Density, formation energy and mean nearest-neighbour distance for a set of crystals that contain molybdenum

The calculations used MACE-MPA-0 in MACE and cover 11 crystals that contain molybdenum. For each, the table gives the density, formation energy and mean nearest-neighbour distance.

```
crystal              density (g/cm³)  formation energy (eV/atom)  mean nearest-neighbour distance (Å)
In2Fe3Mo3 (R-3m)                9.36                      0.3004                                 2.63
Ga2Fe3Mo3C2 (P-4m2)             8.32                      0.0243                                 2.11
WMo2 (CdI2 type)               13.16                     -0.0021                                 2.73
Co3Mo (P6_3/mmc)                9.78                     -0.0446                                 2.49
Co3Pt3Mo2 (Pmmm)               14.39                     -0.0590                                 2.64
Ta3Mo (Cmcm)                   15.13                     -0.0801                                 2.81
Pd4Mo (I4/m)                   11.33                     -0.0905                                 2.75
VMoSiGe3 (Cm)                   7.41                     -0.2064                                 2.62
Cr2MoSi6 (C222)                 5.40                     -0.3749                                 2.46
VMo2N3 (Cmc2_1)                 8.17                     -0.5671                                 2.12
AlMoN2 (P-3m1)                  6.69                     -0.6719                                 2.07
```

The highest density in the table belongs to Ta3Mo, at 15.13 g/cm³, and the lowest density to Cr2MoSi6, at 5.40 g/cm³. In most cases, the crystals with the larger mean nearest-neighbour distance also have the higher density. A departure from this pattern appears for Pd4Mo and Co3Pt3Mo2. The mean nearest-neighbour distance is larger for Pd4Mo (2.75 Å) than for Co3Pt3Mo2 (2.64 Å), yet the density is lower for Pd4Mo (11.33 g/cm³) than for Co3Pt3Mo2 (14.39 g/cm³).